Calculated outward shift of the neighbours and defect formation energy of nickel vacancies

Below are 7 nickel vacancies with their outward shift of the neighbours and defect formation energy, calculated with PET-OMat-S using UPET.

| crystal | crystal structure | defect | mean outward shift of neighbours (Å) | defect formation energy (eV) |
|---|---|---|---|---|
| ZrNiRuSi2 | I-4m2 | Ni vacancy, cell of 24 atoms | -0.24 | 2.04 |
| CoNi2Si6 | P-3m1 | Ni vacancy, cell of 35 atoms | -0.12 | 2.50 |
| MnNi2Si | Heusler | Ni vacancy, cell of 31 atoms | -0.10 | 0.87 |
| Ni | fcc | Ni vacancy, cell of 26 atoms | -0.03 | 1.57 |
| AlNi7 | Fm-3m | Ni vacancy (next to 12 Ni), cell of 31 atoms | -0.02 | 1.64 |
| In2Ni6BiSb | Pmm2 | Ni vacancy (next to 2 Bi, 3 In, 5 Ni and 1 Sb), cell of 29 atoms | 0.02 | 0.41 |
| NiS2 | Pa-3 | Ni vacancy, cell of 23 atoms | 0.08 | 0.82 |

Ordering the crystals by rising defect formation energy puts them roughly in order of falling outward shift of the neighbours. The Ni vacancy in AlNi7 and the Ni vacancy in MnNi2Si go against this. The Ni vacancy in AlNi7 has the higher defect formation energy (1.64 eV against 0.87 eV), yet its outward shift of the neighbours is larger (-0.02 Å against -0.10 Å). Of all entries, the Ni vacancy in CoNi2Si6 has the highest defect formation energy (2.50 eV) and the Ni vacancy in In2Ni6BiSb the lowest defect formation energy (0.41 eV). In the table, 3 crystals contain silicon. Their mean defect formation energy is 1.80 eV, compared with 1.11 eV for the rest. Each defect is neutral, and any atom that is added or removed comes from or goes to the pure element.